## A table of crystals of space group Cm that contain carbon and their formation energy and volume per atom

For a first look at crystals of space group Cm that contain carbon, the table shows the formation energy and volume per atom of 10 of them, as calculated with PBE in GPAW. One column is different from the rest: the mean atomic mass follows from the formula and is not a calculated result.

| crystal | formation energy (eV/atom) | volume per atom (Å³) | mean atomic mass (u) |
|---|---|---|---|
| HfTaC2 | -0.8483 | 11.845 | 95.87 |
| HfNb5C5 | -0.7640 | 12.434 | 63.92 |
| TaNb5C5 | -0.7085 | 12.193 | 64.14 |
| Ta4Nb4P3C5 | -0.3191 | 13.404 | 78.03 |
| NbSi3Ge2C2 | 0.0862 | 14.730 | 43.31 |
| Si7Ge2C | 0.1393 | 18.654 | 35.39 |
| Si7Ge3C4 | 0.2018 | 14.437 | 33.04 |
| Ge7Sn3C2 | 0.4601 | 22.129 | 74.05 |
| Ge3SnPb3C | 0.5090 | 28.256 | 121.28 |
| GePb6C5 | 1.2790 | 21.092 | 114.66 |

There is a tendency here: a larger volume per atom usually goes along with a higher formation energy. HfNb5C5 and TaNb5C5 go against this. With 12.434 Å³, HfNb5C5 has the larger volume per atom (for TaNb5C5 it is 12.193 Å³), but the formation energy of HfNb5C5, -0.7640 eV/atom, is lower than that of TaNb5C5, -0.7085 eV/atom.

The 6 crystals that contain germanium have a mean formation energy of 0.4459 eV/atom. For the others, the mean is -0.6600 eV/atom. Of all the crystals in the table, GePb6C5 has the highest formation energy, 1.2790 eV/atom, and HfTaC2 has the lowest, -0.8483 eV/atom.